The following table contains the c-axis product of resistivity and mean free path, shear modulus and transverse speed of sound of 7 crystals that contain nickel. These values were obtained by calculation with r2SCAN, run in the unnamed code.

| crystal | c-axis product of resistivity and mean free path (×10⁻¹⁶ Ω m²) | shear modulus (GPa) | transverse speed of sound (km/s) |
|---|---|---|---|
| NiS (NiAs type) | 7.3 | 16 | 1.7 |
| NiCu2Ag (I4/mmm) | 8.0 | 48 | 2.2 |
| NiAgRu2 (P4/mmm) | 8.0 | 80 | 2.7 |
| Mg2Ni3N (R-3m) | 8.3 | 53 | 3.0 |
| NiCuRu (P3m1) | 8.9 | 98 | 3.1 |
| Al2NiRu (P4/mmm) | 18.0 | 114 | 4.0 |
| Al3CoNiRu (P4mm) | 27.8 | 121 | 4.2 |

Of the crystals in the table, Al3CoNiRu had the largest c-axis product of resistivity and mean free path, at 27.8 ×10⁻¹⁶ Ω m², and NiS the smallest, at 7.3 ×10⁻¹⁶ Ω m². On the whole, where the c-axis product of resistivity and mean free path was larger, the transverse speed of sound was higher too. Averaged over the 4 crystals that contain ruthenium, the c-axis product of resistivity and mean free path was 15.7 ×10⁻¹⁶ Ω m², and over the remaining ones 7.9 ×10⁻¹⁶ Ω m².